Formation energy and Drude plasma energy of crystals of space group P-6m2

The table below gives formation energy and Drude plasma energy for 9 crystals of space group P-6m2, calculated with PBEsol using VASP. The mean atomic mass in the table is not a result of the calculations. It follows directly from the formula.

```json
[
  {"crystal": "AgSn3", "formation energy (eV/atom)": 0.021, "Drude plasma energy (eV)": 7.75, "mean atomic mass (u)": 116.00},
  {"crystal": "Zn3Pt", "formation energy (eV/atom)": -0.199, "Drude plasma energy (eV)": 7.00, "mean atomic mass (u)": 97.81},
  {"crystal": "Co2NiRu", "formation energy (eV/atom)": 0.121, "Drude plasma energy (eV)": 5.61, "mean atomic mass (u)": 69.41},
  {"crystal": "CuPt3", "formation energy (eV/atom)": -0.036, "Drude plasma energy (eV)": 7.34, "mean atomic mass (u)": 162.20},
  {"crystal": "Ag2AuBi", "formation energy (eV/atom)": 0.158, "Drude plasma energy (eV)": 7.14, "mean atomic mass (u)": 155.42},
  {"crystal": "Ag2AuPd", "formation energy (eV/atom)": -0.042, "Drude plasma energy (eV)": 7.19, "mean atomic mass (u)": 129.78},
  {"crystal": "FeCo2Pd", "formation energy (eV/atom)": 0.124, "Drude plasma energy (eV)": 5.26, "mean atomic mass (u)": 70.03},
  {"crystal": "FeCo2Ni", "formation energy (eV/atom)": 0.044, "Drude plasma energy (eV)": 5.45, "mean atomic mass (u)": 58.10},
  {"crystal": "In3Ag", "formation energy (eV/atom)": 0.025, "Drude plasma energy (eV)": 8.62, "mean atomic mass (u)": 113.08}
]
```

Of the crystals listed, In3Ag has the highest Drude plasma energy (8.62 eV) and FeCo2Pd the lowest (5.26 eV). As a rule, the Drude plasma energy is higher where the mean atomic mass is higher. This is a tendency, not a strict law. Ag2AuBi and In3Ag go against this tendency. Ag2AuBi has the higher mean atomic mass of the two (155.42 u against 113.08 u), yet its Drude plasma energy (7.14 eV) is lower than that of In3Ag (8.62 eV). The mean Drude plasma energy is 5.44 eV among the 3 crystals that contain cobalt and 7.51 eV among the others.